Density and mean nearest-neighbour distance of crystals that contain tellurium

Below are calculated values of the density and mean nearest-neighbour distance for 12 crystals that contain tellurium, obtained with LDA in CP2K.

| crystal | density (g/cm³) | mean nearest-neighbour distance (Å) |
|---|---|---|
| Cs2Te (antifluorite) | 3.99 | 3.7599 |
| Al3GaTe4 (I422) | 5.19 | 2.7848 |
| Sc2GeTe2Se2 (Imm2) | 5.50 | 2.6592 |
| Sc2GeTe4 (R-3m) | 5.58 | 2.7769 |
| AlCdBiTe (R3m) | 6.17 | 2.6990 |
| CdGeTe2 (I4/mcm) | 6.88 | 2.8636 |
| AlBiSb2Te5 (P3m1) | 6.89 | 2.9985 |
| GeBiSb3Te7 (P3m1) | 6.95 | 3.0057 |
| Cd4TeSe2S (Pmmm) | 7.08 | 2.7499 |
| GaBi2SbTe6 (Cm) | 7.09 | 2.9169 |
| ZnHgTeSe (R3m) | 7.10 | 2.5193 |
| Pb2TeSe (P4/mmm) | 8.71 | 3.0918 |

Across the table, the density ranges from 3.99 g/cm³ for Cs2Te to 8.71 g/cm³ for Pb2TeSe. Sorting the crystals by density gives no clear ordering of the mean nearest-neighbour distance.